# Static permittivity, electronic permittivity and band gap for crystals of space group Pm that contain oxygen

Using VASP 6.6.1 with PBEsol, we calculated the static permittivity, electronic permittivity and band gap of 6 crystals of space group Pm that contain oxygen, and the results are collected in the table. Band gaps calculated with PBEsol are usually smaller than measured ones.

| crystal | static relative permittivity | electronic relative permittivity | band gap (eV) |
|---|---|---|---|
| Pb2SeSO6 | 34.88 | 4.75 | 2.9 |
| CaZrTiPbO6 | 40.62 | 5.47 | 2.8 |
| Si2GeSnO8 | 12.49 | 4.00 | 2.3 |
| MgGeO2 | 19.10 | 4.74 | 1.8 |
| ZnBe2CdO4 | 10.73 | 4.41 | 1.4 |
| CdGeH2O4 | 15.60 | 4.31 | 1.4 |

Sorting by static permittivity shows a tendency: the higher the static permittivity, the larger the band gap, with some departures. Consider CaZrTiPbO6 and Pb2SeSO6. Although the static permittivity of CaZrTiPbO6 is higher (40.62 against 34.88), its band gap is smaller: 2.8 eV against 2.9 eV.